# Table of volume per atom and net spin moment per atom for crystals of space group P-6m2

This table holds the volume per atom and net spin moment per atom that I calculated for 14 crystals of space group P-6m2. The calculations were done with PBE in Quantum ESPRESSO 7.5.

```
crystal    volume per atom (Å³)  net moment per atom (μB)
MnMoN2                    9.571                      0.73
TiNbN2                   10.178                      0.19
LiFe6P4                  11.372                      0.55
Co6WMo                   11.504                      0.23
Co4GeAs                  11.611                      0.21
CoRhRu2                  13.161                      0.28
GaFe6Bi                  13.818                      1.81
MnZn3                    13.908                      0.59
Fe3Cu3Sn2                14.302                      0.89
Mn3Al3Rh2                15.335                      1.35
TiPbN2                   15.465                      0.25
NiCuS2                   16.375                      0.03
Sr2Cd5Co5                20.287                      0.58
Rb4CuPBr3                42.211                      0.01
```

I see no clear relation between the net spin moment per atom and the volume per atom in this table. Of all the crystals, Rb4CuPBr3 has the largest volume per atom, at 42.211 Å³, and MnMoN2 has the smallest, at 9.571 Å³.